The table covers 12 crystals that contain iron. Each row gives maximum atomic spin moment, density and mean nearest-neighbour distance as calculated with r2SCAN, using the unnamed plane-wave code.

```
crystal,max. spin moment of an atom (μB),density (g/cm³),mean nearest-neighbour distance (Å)
MnFeF6 (R-3),4.112,3.3,1.912
NbFeO4 (P2/c),3.894,5.4,1.919
FeSbO4 (I-4m2),3.840,5.4,1.973
SrLaFe2O5 (P4/mmm),3.713,5.9,2.124
FePbO2 (Cmcm),2.450,7.4,2.001
Fe7Ni (Fm-3m),2.918,7.8,2.563
Fe3Mo3Sn2 (P-6m2),2.760,9.0,2.619
MnFe2Ni6Pd3 (Pmm2),3.809,9.5,2.560
TaFeRu2 (Heusler),3.474,12.5,2.662
FePt (CsCl type),3.308,14.7,2.642
MnFeNi2Pt4 (I4/mmm),3.923,15.3,2.663
FePdPt2 (P4/mmm),3.570,15.7,2.740
```

The density is highest for FePdPt2, at 15.7 g/cm³, and lowest for MnFeF6, at 3.3 g/cm³. I see a tendency for the density to be higher in crystals whose mean nearest-neighbour distance is larger. Compare SrLaFe2O5 with FePbO2. The mean nearest-neighbour distance is 2.124 Å for SrLaFe2O5 and 2.001 Å for FePbO2. The density is 5.9 g/cm³ and 7.4 g/cm³. So SrLaFe2O5 has the larger mean nearest-neighbour distance and yet the lower density.